How crystals that contain mercury compare in mean nearest-neighbour distance and density

For 8 crystals that contain mercury, we calculate the mean nearest-neighbour distance and density with r2SCAN+SOC, running the calculations in the unnamed code, and collect the results in the table below.

| crystal | mean nearest-neighbour distance (Å) | density (g/cm³) |
|---|---|---|
| Cd5HgS6 (P3m1) | 2.5452 | 5.194 |
| Zn3HgTe2SeS (Cm) | 2.4865 | 6.042 |
| HgPb5S6 (P-6m2) | 2.7776 | 6.351 |
| Zn2HgTe3 (I2_12_12_1) | 2.7209 | 7.145 |
| Li2HgBi (F-43m) | 3.0965 | 7.691 |
| Hg6Te3SeS2 (P31m) | 2.6448 | 7.736 |
| Nb2Hg2O7 (Fd-3m) | 2.0543 | 8.068 |
| InHg (R-3m) | 3.0194 | 10.379 |

Between Nb2Hg2O7, at 2.0543 Å, and Li2HgBi, at 3.0965 Å, lie the mean nearest-neighbour distances of all the other crystals. In these crystals, the mean nearest-neighbour distance does not follow the density in any clear way.